For 9 films that contain selenium we computed the band gap and surface energy with PBEsol in the unnamed code, and the results are collected in the table.

```
crystal,crystal structure,film,band gap (eV),surface energy (J/m²)
Zn2Hg3Te4Se(11-20),R3m,6.6 Å,1.099,0.19
CdHgTeSe(11-20),R3m,4.5 Å,1.477,0.18
Pb3SeS2(010),Immm,6.0 Å,1.356,0.18
Ag4TeSe5(110),I4/m,6.2 Å,0.000,0.51
NiSbSe(001),P2_13,9.0 Å,0.000,0.62
Zn5TeSe2S2(100),Imm2,4.0 Å,1.835,0.34
Pb2TeSe(001),C2/m,21.8 Å,0.423,0.39
Cu4SeO(110),P-43m,13.2 Å,0.362,0.12
LiGdSe2(11-20),R-3m,4.1 Å,1.697,0.66
```

In this table the surface energy and the band gap show no clear relation to each other.